# Values of minimum direct gaps across crystals of space group Fm-3m that contain chlorine

Below are calculated minimum direct gaps for 12 crystals of space group Fm-3m that contain chlorine. The method throughout is HSE06@PBE, and the code is GPAW. Before these calculations, all structures had been relaxed with PBEsol. The mean atomic mass is not a calculated result. It follows directly from the formula.

| crystal | minimum direct gap (eV) | mean atomic mass (u) |
|---|---|---|
| Cs2AgPCl6 | 2.89 | 61.7 |
| Li6MgCl8 | 7.56 | 23.3 |
| Rb2TeCl6 | 3.56 | 56.8 |
| Cs2KYCl6 | 6.59 | 60.7 |
| Cs2InAgCl6 | 2.26 | 70.1 |
| Rb2InAgCl6 | 2.24 | 60.6 |
| Rb2TlSbCl6 | 1.77 | 71.0 |
| MgAg6Cl8 | 2.62 | 63.7 |
| Ag2SnCl6 | 2.96 | 60.8 |
| K2SnCl6 | 3.73 | 45.5 |
| Cs2NaYCl6 | 6.74 | 59.0 |
| Cs2PdCl6 | 2.71 | 65.0 |

Of all the entries, Li6MgCl8 has the largest minimum direct gap, at 7.56 eV, and Rb2TlSbCl6 has the smallest, at 1.77 eV. On the whole, the mean atomic mass goes down as the minimum direct gap goes up. Expect some exceptions. Take Cs2AgPCl6 (minimum direct gap 2.89 eV, mean atomic mass 61.7 u) and Rb2InAgCl6 (minimum direct gap 2.24 eV, mean atomic mass 60.6 u). The first has the larger minimum direct gap, but its mean atomic mass is higher, which goes against the trend.